## Table of longitudinal speed of sound, formation energy and Poisson's ratio for crystals that contain gold

9 crystals that contain gold were calculated with MACE-MPA-0 in MACE 0.3.16. The table gives their longitudinal speed of sound, formation energy and Poisson's ratio.

| crystal | longitudinal speed of sound (km/s) | formation energy (eV/atom) | Poisson's ratio |
|---|---|---|---|
| InAu2 (I4/mmm) | 2.8 | -0.163 | 0.4175 |
| AgAu3Sn4 (Pmma) | 2.9 | -0.131 | 0.4065 |
| In4Au4Sn3Sb (Pm) | 2.9 | -0.179 | 0.3974 |
| InAuPd2Sn (P3m1) | 3.3 | -0.395 | 0.3758 |
| CuAuSn2 (Pnnm) | 3.2 | -0.108 | 0.3748 |
| Al2AgAu (P-1) | 3.9 | -0.222 | 0.3443 |
| RbAu3Se2 (P-3m1) | 1.4 | -0.454 | 0.3192 |
| BaSrAu4O8 (I-4) | 3.8 | -1.200 | 0.3119 |
| LiMg3Au2 (P-3m1) | 3.6 | -0.533 | 0.2946 |

Of all entries, InAu2 reaches the highest Poisson's ratio (0.4175), while LiMg3Au2 has the lowest (0.2946). Crystals with a higher Poisson's ratio mostly have a higher formation energy as well. InAu2 and CuAuSn2 go against this: InAu2 has the higher Poisson's ratio (0.4175 against 0.3748), yet its formation energy is lower, -0.163 eV/atom against -0.108 eV/atom. Mean Poisson's ratio: 0.3969 for the 3 entries that contain indium, 0.3419 for the rest.